Films that contain tin: mean nearest-neighbour distance and ionisation energy

For 12 films that contain tin, the table gives the mean nearest-neighbour distance and ionisation energy as calculated in Quantum ESPRESSO 7.5 at the PBEsol level.

```
crystal        crystal structure    film  mean nearest-neighbour distance (Å)  ionisation energy (eV)
MgSnO3(0001)                 R-3   4.7 Å                                 1.94                   5.632
Mg2Sn(111)          antifluorite   7.8 Å                                 2.86                   3.539
SnS2(001)                  Fd-3m   5.2 Å                                 2.48                   5.912
HfSnO4(100)                 Cmmm   6.8 Å                                 2.00                   7.726
SnO2(0001)                P3_121   8.3 Å                                 1.96                   7.393
GeSnO4(010)                 Cmmm   9.8 Å                                 1.93                   7.195
Cu2SnS3(010)                  Cc  11.4 Å                                 2.28                   4.921
SnS(010)                    Pnma   4.0 Å                                 2.56                   5.194
SnPbTe2(110)              P4/mmm   6.4 Å                                 2.94                   4.169
Sn3N4(0001)               P6_3/m   3.4 Å                                 2.02                   6.136
Sn2SeS(11-20)               R-3m   4.1 Å                                 2.65                   4.865
SnSe(110)              rock salt  12.6 Å                                 2.80                   4.464
```

There is a tendency for the mean nearest-neighbour distance to be smaller when the ionisation energy is higher. HfSnO4(100) and MgSnO3(0001) run counter to this tendency. The ionisation energy of HfSnO4(100) (7.726 eV) exceeds that of MgSnO3(0001) (5.632 eV), whereas the mean nearest-neighbour distance of HfSnO4(100) (2.00 Å) is larger than that of MgSnO3(0001) (1.94 Å). The ionisation energy ranges from 3.539 eV for Mg2Sn(111) to 7.726 eV for HfSnO4(100). The mean ionisation energy is 6.986 eV among the 4 crystals that contain oxygen and 4.900 eV among the rest.